**Screening of crystals of space group R3m: longitudinal speed of sound, elastic constant C33 and elastic constant C12**

Calculations with PET-OMat-S in UPET 0.3.1 provided the longitudinal speed of sound, elastic constant C33 and elastic constant C12 of 7 crystals of space group R3m, which are presented in the following table. The column for mean atomic mass is derived from the chemical formulae rather than from the calculations.

\begin{tabular}{lrrrr}
\hline
crystal & longitudinal speed of sound (km/s) & mean atomic mass (u) & C33 (GPa) & C12 (GPa) \\
\hline
GaIn2AuSb4 & 3.04 & 123 & 63.50 & 31.05 \\
PtGeTeS & 3.47 & 107 & 78.64 & 56.55 \\
Ti4NiPt3Ge4 & 5.03 & 94 & 254.91 & 110.08 \\
Co2RhRu2 & 5.95 & 85 & 429.38 & 127.73 \\
TiWCN & 6.71 & 64 & 470.27 & 197.30 \\
TiCoNi3Si10 & 6.82 & 38 & 222.35 & 115.81 \\
ScAlP2 & 6.15 & 33 & 130.45 & 45.48 \\
\hline
\end{tabular}

An inverse relation between mean atomic mass and longitudinal speed of sound is apparent. Crystals whose mean atomic mass is higher generally have a lower longitudinal speed of sound, though not in every case. TiWCN and ScAlP2 go against this tendency. TiWCN has the higher mean atomic mass of the two (64 u against 33 u). Yet its longitudinal speed of sound is higher: 6.71 km/s against 6.15 km/s. The longitudinal speed of sound ranges from 3.04 km/s for GaIn2AuSb4 to 6.82 km/s for TiCoNi3Si10. Averaged over the 3 crystals that contain titanium, the longitudinal speed of sound is 6.19 km/s. The remaining crystals average 4.65 km/s.